For 19 aluminium-doped crystals that contain selenium, the table gives the change in volume per atom and distance to the site's neighbours. These are calculated values, obtained with PBE in the unnamed plane-wave code.

\begin{tabular}{lrrrr}
\hline
crystal & crystal structure & defect & change in volume (\%) & mean distance to neighbours (Å) \\
\hline
HfPtSe2S2 & Imm2 & Al-doped, cell of 24 atoms & -2.2 & 2.51 \\
CaHgGeSe3 & P-6 & Al-doped, cell of 36 atoms & -2.0 & 2.31 \\
Pb3TeSeS & P3m1 & Al-doped, cell of 24 atoms & -1.2 & 2.85 \\
Pb5Se3S2 & C2/m & Al-doped, cell of 30 atoms & -1.1 & 2.67 \\
Cd2Hg2SeS3 & R3m & Al-doped, cell of 32 atoms & -0.8 & 2.37 \\
Zn3Hg2PbSe6 & Cm & Al-doped, cell of 36 atoms & -0.7 & 2.45 \\
MnZn4Se5 & R3m & Al-doped, cell of 30 atoms & -0.6 & 2.44 \\
Cd3Hg3Te2SeS3 & P31m & Al-doped, cell of 36 atoms & -0.5 & 2.51 \\
Cd4SeS3 & Pmm2 & Al-doped, cell of 32 atoms & -0.5 & 2.32 \\
ZnCd2HgSe4 & Cm & Al-doped, cell of 32 atoms & -0.5 & 2.47 \\
Cd2Hg2Te3Se & R3m & Al-doped, cell of 32 atoms & -0.4 & 2.70 \\
CdHgTeSe & P3m1 & Al-doped, cell of 36 atoms & -0.4 & 2.61 \\
MnSe & rock salt & Al-doped, cell of 28 atoms & -0.3 & 2.65 \\
Cd2TeSe & R3m & Al-doped, cell of 28 atoms & -0.3 & 2.54 \\
Pb4TeSeS2 & P2/m & Al-doped, cell of 32 atoms & -0.1 & 2.84 \\
Zn3Hg3Te2Se3S & P31m & Al-doped, cell of 36 atoms & 1.2 & 2.54 \\
MgZnSe2 & P3m1 & Al-doped, cell of 36 atoms & 1.2 & 2.49 \\
ZnCdSeS & P3m1 & Al-doped, cell of 36 atoms & 1.2 & 2.39 \\
ZnCd3Te2Se2 & P3m1 & Al-doped, cell of 32 atoms & 1.3 & 2.54 \\
\hline
\end{tabular}

Knowing the distance to the site's neighbours of a crystal in this table tells us little about its change in volume per atom. The change in volume per atom is largest for Al-doped ZnCd3Te2Se2, at 1.3 %, and smallest for Al-doped HfPtSe2S2, at -2.2 %. Of the crystals in the table, 7 contain zinc. Their mean change in volume per atom is 0.4 %, while that of the others is -0.8 %.